## Computed effective electron mass, elastic constant C11 and longitudinal speed of sound, crystals that contain manganese

Scope: 6 crystals that contain manganese. Quantities: effective electron mass, elastic constant C11 and longitudinal speed of sound. Method: PBEsol, run in VASP 6.6.1.

| crystal | structure | electron mass (mₑ) | C11 (GPa) | longitudinal speed of sound (km/s) |
|---|---|---|---|---|
| Ca2TiMnO6 | Fm-3m | 0.5 | 369.2 | 8.943 |
| MnZnC2O6 | R-3 | 1.6 | 234.1 | 6.751 |
| SrMnSeO6 | P312 | 0.8 | 250.6 | 6.369 |
| KMnH3 | cubic perovskite | 2.0 | 92.0 | 5.906 |
| SrMnTeO6 | P312 | 0.9 | 234.1 | 5.894 |
| KMnAgS2 | I-4m2 | 1.8 | 76.1 | 3.582 |

Crystals with a higher elastic constant C11 mostly have a smaller effective electron mass. The tendency does not hold for KMnH3 and KMnAgS2. Although KMnH3 has the higher elastic constant C11, 92.0 GPa against 76.1 GPa, its effective electron mass of 2.0 mₑ is larger than the 1.8 mₑ of KMnAgS2. Of all entries, KMnH3 has the largest effective electron mass (2.0 mₑ). The smallest belongs to Ca2TiMnO6 (0.5 mₑ).